### The elastic constant C11, elastic constant C33 and minimum optical phonon frequency of crystals that contain selenium

For 8 crystals that contain selenium we have calculated the elastic constant C11, elastic constant C33 and minimum optical phonon frequency with SevenNet-l3i5+D3(BJ), using SevenNet 0.13.0, and the results are collected in the following table.

| crystal | structure | C11 (GPa) | C33 (GPa) | min. optical phonon at Γ (cm⁻¹) |
|---|---|---|---|---|
| Zr2SeS3 | P3m1 | 109.7 | 45.9 | 29 |
| Ge2SeS3 | P3m1 | 123.4 | 35.0 | 24 |
| Mg4Cd3Se3S4 | R3m | 76.9 | 82.6 | 20 |
| GaCu2BSe4 | I-4 | 91.8 | 90.9 | 52 |
| GaIn5Se5S | P3m1 | 64.9 | 39.6 | 14 |
| GaInSeS | P-6m2 | 75.0 | 48.6 | 16 |
| Al4Se3S | P3m1 | 90.8 | 33.3 | 18 |
| TiSnSe3S | P3m1 | 105.9 | 31.1 | 27 |

In the table, GaCu2BSe4 has the highest minimum optical phonon frequency and GaIn5Se5S the lowest, with values of 52 cm⁻¹ and 14 cm⁻¹ respectively. The table suggests that the elastic constant C11 generally follows the minimum optical phonon frequency: crystals whose minimum optical phonon frequency is higher mostly have an elastic constant C11 that is higher too. GaCu2BSe4 is one case that doesn't fit. Its minimum optical phonon frequency of 52 cm⁻¹ is higher than the 24 cm⁻¹ of Ge2SeS3. Its elastic constant C11 of 91.8 GPa is lower than the 123.4 GPa of Ge2SeS3.